For this table I ran VASP with LAK on 12 crystals that contain nitrogen and took their minimum direct gaps from the output. The structures themselves come from an earlier relaxation with PBE. I added the mean atomic mass for comparison, but it comes straight from the formula rather than from the calculations.

| crystal | structure | minimum direct gap (eV) | mean atomic mass (u) |
|---|---|---|---|
| Al2PN | R3m | 0.255 | 25 |
| Al3PN2 | Imm2 | 0.454 | 23 |
| Al5As2N3 | I-4m2 | 0.613 | 33 |
| Cs2Zn3TeN2 | P6/mmm | 0.617 | 77 |
| LuSc2N3 | Immm | 1.237 | 51 |
| Y2Sc2Al3N7 | R-3m | 1.927 | 32 |
| InAlN2 | Pna2_1 | 2.286 | 42 |
| Sc2AlN3 | Immm | 2.316 | 26 |
| Ba2Hf2N3F3 | P-4m2 | 2.775 | 73 |
| AlGa5N6 | P31m | 2.923 | 38 |
| Ge2N2O | Cmc2_1 | 3.376 | 38 |
| MgGeN2 | Pna2_1 | 3.504 | 31 |

Of all the crystals here, MgGeN2 has the largest minimum direct gap, 3.504 eV, and Al2PN the smallest minimum direct gap, 0.255 eV. Mean atomic mass and minimum direct gap don't seem to be connected here in any obvious way.